We calculated minimum direct gaps for 19 crystals that contain selenium. The method was HSE06@PBE, and the program was GPAW. Before these calculations, the structures had been relaxed with PBE+D3(BJ). The formula of each crystal fixes its mean atomic mass. The calculations play no part in it.

| crystal | structure | minimum direct gap (eV) | mean atomic mass (u) |
|---|---|---|---|
| ZnBeTeSe | Pmm2 | 2.17 | 70 |
| WMo3Se3S5 | Cm | 1.83 | 72 |
| Mo4Se3S5 | Cm | 1.77 | 65 |
| Ga6TeSe3S2 | Cm | 1.60 | 71 |
| ZrSn3Se6S2 | P3m1 | 1.57 | 82 |
| Mo2TeSeS2 | Pm | 1.54 | 77 |
| ZrSe2 | P2_1/c | 1.53 | 83 |
| W2TeSe3 | P-3m1 | 1.42 | 122 |
| Sn3Se5S | P3m1 | 1.41 | 87 |
| Sn3Se5S | R3 | 1.40 | 87 |
| Bi2Se3 | Pnma | 1.39 | 131 |
| W3MoTe2Se6 | Pmm2 | 1.38 | 115 |
| WMo3Te2Se3S3 | Pm | 1.33 | 88 |
| W2TeSe3 | Pmn2_1 | 1.28 | 122 |
| Sn2Se3S | C2/m | 1.23 | 84 |
| CdSe | P3_221 | 1.16 | 96 |
| In4Se3S | P-6m2 | 0.92 | 91 |
| GaIn5Se6 | Cm | 0.90 | 93 |
| Bi4Se5S | C2/m | 0.52 | 126 |

The minimum direct gap and the mean atomic mass tend to move in opposite directions. The tendency does not hold for W2TeSe3 (P-3m1) and Sn2Se3S. W2TeSe3 (P-3m1) has a larger minimum direct gap (1.42 eV vs. 1.23 eV). Its mean atomic mass is nonetheless higher (122 u vs. 84 u). ZnBeTeSe has the largest minimum direct gap in the table, at 2.17 eV. Bi4Se5S has the smallest, at 0.52 eV. A similar minimum direct gap does not mean a similar mean atomic mass. W2TeSe3 (P-3m1) and Sn3Se5S (R3) have 1.42 eV and 1.40 eV, but 122 u and 87 u.